**Computed values for crystals that contain platinum: elastic constant C12, elastic constant C11, formation energy and Debye temperature**

The following table gathers 7 crystals that contain platinum. For each of them, the elastic constant C12, elastic constant C11, formation energy and Debye temperature were obtained by calculation with PBEsol in VASP.

| crystal | structure | C12 (GPa) | C11 (GPa) | formation energy (eV/atom) | elastic Debye temperature (K) |
|---|---|---|---|---|---|
| Al5Ni4Pt | P4/mmm | 149 | 221.39 | −0.7315 | 434.03 |
| Ti2NiPtGe2 | R3m | 116 | 264.71 | −0.7971 | 386.52 |
| Ti3Pt | Pm-3n | 120 | 277.07 | −0.6785 | 352.93 |
| MgTiPt2 | P4/mmm | 92 | 267.02 | −0.9032 | 339.84 |
| TaAlPt | half-Heusler | 147 | 275.59 | −0.6581 | 331.32 |
| LaPtSb | P-6m2 | 136 | 180.76 | −1.1628 | 204.76 |
| YPtP | half-Heusler | 98 | 167.74 | −1.0841 | 194.56 |

Crystals with a higher formation energy tend to have a higher elastic constant C11 as well, though the rule is not without exceptions. Compare Al5Ni4Pt with MgTiPt2. The formation energy is −0.7315 eV/atom for Al5Ni4Pt and −0.9032 eV/atom for MgTiPt2, so that of Al5Ni4Pt is higher. Even so, the elastic constant C11 of Al5Ni4Pt, 221.39 GPa, is lower than that of MgTiPt2, 267.02 GPa. The formation energy spans a range from −1.1628 eV/atom for LaPtSb up to −0.6581 eV/atom for TaAlPt.